The table lists the density of states near the Fermi level and work function of 11 films with (11-20) faces, as calculated with LDA in Quantum ESPRESSO.

| crystal | crystal structure | film | DOS within 0.2 eV of the Fermi level (states/eV per atom) | work function (eV) |
|---|---|---|---|---|
| Ag2F(11-20) | CdI2 type | 5.8 Å | 0.167 | 5.0 |
| WMo2C3(11-20) | P-6m2 | 4.3 Å | 0.706 | 4.6 |
| Al3NiPd(11-20) | P3m1 | 4.1 Å | 0.536 | 4.8 |
| Co2Pd(11-20) | CdI2 type | 3.8 Å | 1.164 | 5.0 |
| Sn2AsI(11-20) | R-3m | 8.5 Å | 0.157 | 4.5 |
| HfNbN2(11-20) | P-3m1 | 6.0 Å | 0.635 | 4.2 |
| SrLaGe4(11-20) | P6/mmm | 6.6 Å | 0.495 | 3.8 |
| La2NiSi3(11-20) | P-6m2 | 8.1 Å | 0.783 | 3.8 |
| V2CO(11-20) | R-3m | 5.8 Å | 0.711 | 4.2 |
| TiClF(11-20) | P6_3/mmc | 6.1 Å | 0.858 | 4.2 |
| TaWN2(11-20) | P3m1 | 9.0 Å | 0.425 | 4.5 |

Co2Pd(11-20) shows the highest density of states near the Fermi level of the table and Sn2AsI(11-20) the lowest. In these data, the work function gives no clear indication of the density of states near the Fermi level.